**Computed values of ionisation energy and electron affinity, sheets that contain sulfur**

We ran LDA calculations in PySCF for 14 sheets that contain sulfur. The table gives the resulting ionisation energy and electron affinity for each of them. For the geometry, we used structures that had already been relaxed with PBEsol.

```
crystal    ionisation energy (eV)  electron affinity (eV)
SnPbSeS                     4.536                    3.48
Pb4SeS3                     4.710                    3.32
Pb2SeS                      4.713                    3.50
NbReW2S8                    5.620                    4.48
NbReWMoS8                   5.763                    4.54
NbReMo2S8                   5.809                    4.57
BiSb3S6                     5.895                    5.27
WMo2S6                      6.055                    4.30
MoS2                        6.183                    4.35
ZnBi2S4                     6.420                    5.33
HfS2                        6.714                    5.54
HfSnS4                      6.892                    6.77
HfSn3S8                     7.106                    6.37
SnS2                        7.195                    5.71
```

The electron affinity is largest for HfSnS4 (6.77 eV) and smallest for Pb4SeS3 (3.32 eV). Crystals with a higher ionisation energy mostly have a larger electron affinity as well. This does not hold for WMo2S6 and NbReWMoS8. The ionisation energy of WMo2S6 is higher (6.055 eV against 5.763 eV), but its electron affinity of 4.30 eV is smaller than the 4.54 eV of NbReWMoS8. The 3 crystals that contain hafnium have a mean electron affinity of 6.23 eV, while the others average 4.44 eV.